# Calculated Poisson's ratio, longitudinal speed of sound and transverse speed of sound: crystals of four elements

The table below lists the Poisson's ratio, longitudinal speed of sound and transverse speed of sound of 15 crystals of four elements, calculated with MACE-MPA-0+D3(BJ) in MACE.

```
crystal,Poisson's ratio,longitudinal speed of sound (km/s),transverse speed of sound (km/s)
ZrTi5N4O6 (Cm),0.308,7.87,4.147
ZnCd4HgS6 (Pm),0.383,3.92,1.708
Sc2GaInO6 (P-6m2),0.333,7.05,3.528
Cd3Hg3Se5S (P3m1),0.392,3.01,1.266
CsRbSnBr6 (F-43m),0.251,2.17,1.250
Zr2HfSiO8 (C222),0.379,6.68,2.954
Si2GeSnO8 (Immm),0.258,8.88,5.070
RbScHf2O6 (Amm2),0.282,5.79,3.191
Al2GaInN4 (P-4m2),0.283,7.60,4.186
HfTiPb2O6 (Fm-3m),0.323,5.43,2.778
ScAlInN3 (P2_1/m),0.265,8.12,4.596
Ba3HfTi2O9 (Amm2),0.232,6.03,3.562
CdPbSeS (R3m),0.329,3.55,1.791
Ti4Co4SbAs3 (P-43m),0.315,6.53,3.395
SiGe2SnO8 (Pmmm),0.265,8.06,4.561
```

In most cases, the crystals whose longitudinal speed of sound is higher are also those whose transverse speed of sound is higher. Not every pair fits. Take Zr2HfSiO8 (longitudinal speed of sound 6.68 km/s, transverse speed of sound 2.954 km/s) and Ba3HfTi2O9 (longitudinal speed of sound 6.03 km/s, transverse speed of sound 3.562 km/s): Zr2HfSiO8 has the higher longitudinal speed of sound, yet its transverse speed of sound is lower. The longitudinal speed of sound ranges from 2.17 km/s for CsRbSnBr6 to 8.88 km/s for Si2GeSnO8. On average, the longitudinal speed of sound is 3.49 km/s for the 3 crystals that contain cadmium. For the remaining crystals it is 6.68 km/s.

Whether all of these crystals can be made is not something these calculations can show. Some exist only as computed structures.